The minimum direct gap, volume per atom and formation energy shown below for 12 crystals that contain cadmium were calculated with r2SCAN+D3(BJ), with every run done in the unnamed code.

<table>
<tr><th>crystal</th><th>structure</th><th>minimum direct gap (eV)</th><th>volume per atom (Å³)</th><th>formation energy (eV/atom)</th></tr>
<tr><td>Rb4CdAsP</td><td>R3m</td><td>1.092</td><td>40.783</td><td>−0.484</td></tr>
<tr><td>Cd3SeS2</td><td>Imm2</td><td>1.341</td><td>26.074</td><td>−0.809</td></tr>
<tr><td>Zn4Cd4SeS7</td><td>P3m1</td><td>1.754</td><td>22.450</td><td>−0.885</td></tr>
<tr><td>Zn3CdSe2S2</td><td>R3m</td><td>1.850</td><td>22.183</td><td>−0.873</td></tr>
<tr><td>Cd2SiSnO6</td><td>R3</td><td>2.466</td><td>11.501</td><td>−1.942</td></tr>
<tr><td>CdTiO3</td><td>R3c</td><td>3.054</td><td>11.165</td><td>−2.547</td></tr>
<tr><td>Sc3ZnGaCdO8</td><td>R3m</td><td>3.332</td><td>11.948</td><td>−2.852</td></tr>
<tr><td>ZnAl3GaCdO8</td><td>R3m</td><td>3.593</td><td>10.113</td><td>−2.594</td></tr>
<tr><td>CdBr2</td><td>R-3m</td><td>3.622</td><td>29.003</td><td>−1.238</td></tr>
<tr><td>MgCdH4O4</td><td>C2/m</td><td>3.640</td><td>8.794</td><td>−1.526</td></tr>
<tr><td>CdF2</td><td>fluorite</td><td>4.327</td><td>12.925</td><td>−2.502</td></tr>
<tr><td>CdSO4</td><td>Pmn2_1</td><td>4.406</td><td>12.046</td><td>−1.583</td></tr>
</table>

Of all the crystals in the table, Rb4CdAsP has the largest volume per atom (40.783 Å³) and MgCdH4O4 has the smallest volume per atom (8.794 Å³). Crystals with a larger volume per atom tend to have a higher formation energy as well, though not without exceptions. The trend has exceptions. Sc3ZnGaCdO8 has a larger volume per atom than MgCdH4O4 (11.948 Å³ against 8.794 Å³), yet its formation energy, −2.852 eV/atom, is lower than that of MgCdH4O4, −1.526 eV/atom. Among the crystals that contain oxygen, 6 in number, the mean volume per atom is 10.928 Å³, against 25.570 Å³ among the others.